**Calculated density, formation energy and volume per atom of crystals that contain selenium**

This table presents the density, formation energy and volume per atom of 13 crystals that contain selenium. The values were computed with r2SCAN using the unnamed code. Mean atomic masses are fixed by the chemical formula and therefore require no calculation.

| crystal | structure | density (g/cm³) | mean atomic mass (u) | formation energy (eV/atom) | volume per atom (Å³) |
|---|---|---|---|---|---|
| GePbTeSe | P4/mmm | 6.956 | 122 | -0.1865 | 29.0 |
| HgPb3Se4 | P-43m | 6.339 | 142 | -0.3593 | 37.3 |
| Ni3Cu3Se5S | P3m1 | 6.104 | 66 | -0.1884 | 18.0 |
| GeSnSe2 | R-3m | 5.885 | 87 | -0.2625 | 24.6 |
| Ga2CuAgTe2Se2 | C2 | 5.764 | 91 | -0.4228 | 26.1 |
| GaCuTeSe | I2_12_12_1 | 5.751 | 85 | -0.4368 | 24.5 |
| Ag3PSe4 | Pmn2_1 | 5.708 | 84 | -0.1608 | 24.4 |
| InCdAgSe3 | Cm | 5.578 | 95 | -0.5981 | 28.4 |
| NaCrSe2 | R-3m | 4.668 | 58 | -1.1048 | 20.7 |
| Mg6TeSe5 | C2/m | 4.308 | 56 | -1.3630 | 21.5 |
| Ba4Se3S5 | P1 | 4.182 | 79 | -1.6584 | 31.3 |
| LiGaSe2 | I-42d | 4.173 | 59 | -1.0594 | 23.3 |
| CsK3Na4Se4 | P-43m | 2.655 | 55 | -1.1796 | 34.3 |

As a rule, those crystals whose density is higher also have a formation energy that is higher. An exception is HgPb3Se4 compared with Ag3PSe4. Its density is higher: 6.339 g/cm³ versus 5.708 g/cm³. Its formation energy is lower: -0.3593 eV/atom versus -0.1608 eV/atom. The 3 crystals that contain copper have a mean formation energy of -0.3493 eV/atom, compared with -0.7932 eV/atom for the others.